# Calculated values for crystals that contain cobalt: maximum atomic spin moments

Here we turn to 14 crystals that contain cobalt. Their maximum atomic spin moments, as listed in the table, come from calculations with LDA performed in SIESTA 5.4.2. The structures used here are those obtained from a preceding relaxation with PBE. The mean atomic mass is not a calculated result. It follows directly from the chemical formula.

| crystal | mean atomic mass (u) | max. spin moment of an atom (μB) |
|---|---|---|
| FeCoPt2 (Cmmm) | 126 | 3.0 |
| CoIr (C2/m) | 126 | 1.3 |
| CoNiRu (P3m1) | 73 | 1.4 |
| Co5AgPd (P2_1/m) | 73 | 1.7 |
| GaInCo2Cu2 (P-6m2) | 72 | 0.9 |
| MnCo2RuGe2 (P-3m1) | 70 | 3.0 |
| Al5Co3Ir2 (P-6m2) | 70 | 1.4 |
| FeCo2Ni2Ru (Pm) | 65 | 2.3 |
| FeCo6Ni5 (P3m1) | 59 | 2.4 |
| MnCoNi6 (P4/mmm) | 58 | 3.1 |
| Fe5Co2Ni3 (P4/mmm) | 57 | 2.7 |
| Al7Co2Ni2Cu4 (P3m1) | 45 | 1.4 |
| CoSi (Pnma) | 44 | 0.0 |
| FeCo3B2 (Fmm2) | 42 | 2.0 |

The mean atomic mass gives little indication of the maximum atomic spin moment here. Averaged over the 5 crystals that contain iron, the maximum atomic spin moment is 2.5 μB, whereas the others average 1.6 μB. No crystal in the table exceeds MnCoNi6 in maximum atomic spin moment (3.1 μB), and none falls below CoSi (0.0 μB).